# Memo on electron affinity, band gap and ionisation energy of films with (11-20) faces

The electron affinity, band gap and ionisation energy of 12 films with (11-20) faces are tabulated below. I obtained them from calculations with PBE, carried out in SIESTA. The geometries come from an earlier relaxation with LDA.

```
crystal            crystal structure             film  electron affinity (eV)  band gap (eV)  ionisation energy (eV)
ZrHfNi2Sn2(11-20)                R3m            4.2 Å                     3.5            0.3                    3.87
Al3BAs4(11-20)                   R3m            9.6 Å                     4.3            0.5                    4.83
AlIn4As2P3(11-20)                R3m            6.2 Å                     4.5            0.5                    5.05
Y3C2Br(11-20)                  P-3m1            7.2 Å                     1.4            0.6                    2.02
Ge2SnTe2Se(11-20)               P3m1            4.1 Å                     3.7            0.7                    4.45
Li3Sb(11-20)                P6_3/mmc            6.8 Å                     3.1            0.8                    3.94
ScAlN2(11-20)                  P-6m2            7.0 Å                     1.9            1.3                    3.15
Si3Ge(11-20)                    P3m1  9.6 Å, H-capped                     3.3            1.4                    4.64
ScInCdO4(11-20)                  R3m            8.5 Å                     3.5            1.7                    5.18
Ga3As2N(11-20)                  P3m1            3.7 Å                     3.2            2.2                    5.38
MgCdTe2(11-20)                  P3m1            6.8 Å                     3.0            2.5                    5.56
ScAlO3(11-20)                    R3c            7.5 Å                     2.6            3.8                    6.43
```

In general, a higher ionisation energy goes with a larger band gap in this set, with some exceptions. I find that Al3BAs4(11-20) and ScAlN2(11-20) break the tendency. Al3BAs4(11-20) has the higher ionisation energy (4.83 eV to 3.15 eV), while its band gap, 0.5 eV, is smaller than that of ScAlN2(11-20), 1.3 eV.